### Work function, density of states near the Fermi level and maximum atomic spin moment of films with (0001) faces that contain cobalt

This table lists 8 films with (0001) faces that contain cobalt with their work function, density of states near the Fermi level and maximum atomic spin moment. All values were calculated with PBEsol in GPAW.

\begin{tabular}{lrrrrr}
\hline
crystal & crystal structure & film & work function (eV) & DOS within 0.2 eV of the Fermi level (states/eV per atom) & max. spin moment of an atom (μB) \\
\hline
CoNi2(0001) & P-3m1 & 6.0 Å & 4.98 & 1.393 & 1.79 \\
Co(0001) & hcp & 4.0 Å & 5.17 & 0.753 & 1.71 \\
Co2Ir(0001) & – & 12 Å, Ir at the surface & 5.48 & 1.039 & 1.70 \\
CoIr(0001) & – & 8 Å, Ir at the surface & 5.51 & 1.125 & 1.69 \\
CoNiCu(0001) & – & 12 Å, Cu at the surface & 5.07 & 1.040 & 1.62 \\
CoCu(0001) & – & 8 Å, Cu at the surface & 5.08 & 0.525 & 1.62 \\
GaCo3(0001) & P6\_3/mmc & 8.1 Å & 4.94 & 1.220 & 1.56 \\
Co3W(0001) & P6\_3/mmc & 6.1 Å & 5.21 & 1.020 & 0.74 \\
\hline
\end{tabular}

Sorting the entries by maximum atomic spin moment does not put them in any recognisable order of density of states near the Fermi level. The largest maximum atomic spin moment in the table belongs to CoNi2(0001), at 1.79 μB, and the smallest to Co3W(0001), at 0.74 μB. Similar maximum atomic spin moment (1.71 μB for Co(0001), 1.69 μB for CoIr(0001)) goes here with a clearly different density of states near the Fermi level (0.753 states/eV per atom and 1.125 states/eV per atom).